We calculated the effective electron mass and effective hole mass for 12 crystals that contain sulfur and collected the results in the table below. The method was PBEsol+D3, and the program was GPAW. All structures had been relaxed with r2SCAN+D3(BJ) before we ran the calculations described here. The column with the mean atomic mass was taken from the formulas, not from the calculations.

```
crystal     structure  electron mass (mₑ)  hole mass (mₑ)  mean atomic mass (u)
HgS              Pnma                0.33            0.73                   116
In4Se3S         P-3m1                0.09            0.14                    91
In4Se3S         P-6m2                0.08            0.15                    91
In4Se3S          P3m1                0.09            0.14                    91
Ga4In4Se7S       P3m1                0.11            0.40                    83
In4SeS3            P1                0.28            0.34                    79
Ga2TeS            R3m                0.20            0.38                    75
Ga7InSe7S        P3m1                0.12            0.26                    74
Ga4Se3S            Cm                0.14            0.30                    68
GaInS2           C2/m                0.17            0.32                    62
Al4Se3S          P3m1                0.57            0.49                    47
ZnPS3            C2/m                0.28            0.63                    39
```

Looking down the effective electron mass column, we found the largest value for Al4Se3S (0.57 mₑ) and the smallest for In4Se3S (P-6m2) (0.08 mₑ). When we sorted the crystals by effective electron mass, the effective hole mass mostly rose along with it: where the effective electron mass was larger, the effective hole mass was usually larger too. The trend did not hold for every pair. GaInS2 had the larger effective electron mass (0.17 mₑ against 0.11 mₑ), yet its effective hole mass (0.32 mₑ) was smaller than that of Ga4In4Se7S (0.40 mₑ). We split the table into two groups. The 7 crystals that contain indium had a mean effective electron mass of 0.13 mₑ, and the rest had a mean of 0.30 mₑ.